Volume per atom and density of crystals that contain sulfur

This table holds calculated values of the volume per atom and density for 11 crystals that contain sulfur. The calculations were done in VASP 6.6.1 at the PBE level. The mean atomic mass is not a calculated result. It follows directly from the chemical formula.

| crystal | structure | volume per atom (Å³) | density (g/cm³) | mean atomic mass (u) |
|---|---|---|---|---|
| Ho4S | I4_1/amd | 27.9 | 8.226 | 138 |
| ZnCdTeS4 | P3m1 | 22.8 | 4.505 | 62 |
| K3Zr2S | P6/mmm | 31.8 | 2.890 | 55 |
| Ga2TeS5 | I4 | 26.4 | 3.361 | 53 |
| ZnS | WC type | 17.3 | 4.679 | 49 |
| NbVS3 | cubic perovskite | 18.7 | 4.258 | 48 |
| Mg3Cd2S5 | P-1 | 19.2 | 3.953 | 46 |
| Mg3ZnS4 | C2/m | 17.6 | 3.142 | 33 |
| Si3S | Im-3m | 16.1 | 2.999 | 29 |
| Mg2BeS3 | P-4m2 | 22.2 | 1.917 | 26 |
| Be4S | R-3m | 12.9 | 1.749 | 14 |

There is a general tendency for the volume per atom to be larger in crystals whose mean atomic mass is higher. An exception appears with ZnS and Mg2BeS3. The volume per atom of ZnS is smaller (17.3 Å³, against 22.2 Å³ for Mg2BeS3), even though ZnS has the higher mean atomic mass (49 u, against 26 u). Among these crystals, K3Zr2S has the largest volume per atom, at 31.8 Å³, and Be4S the smallest volume per atom, at 12.9 Å³.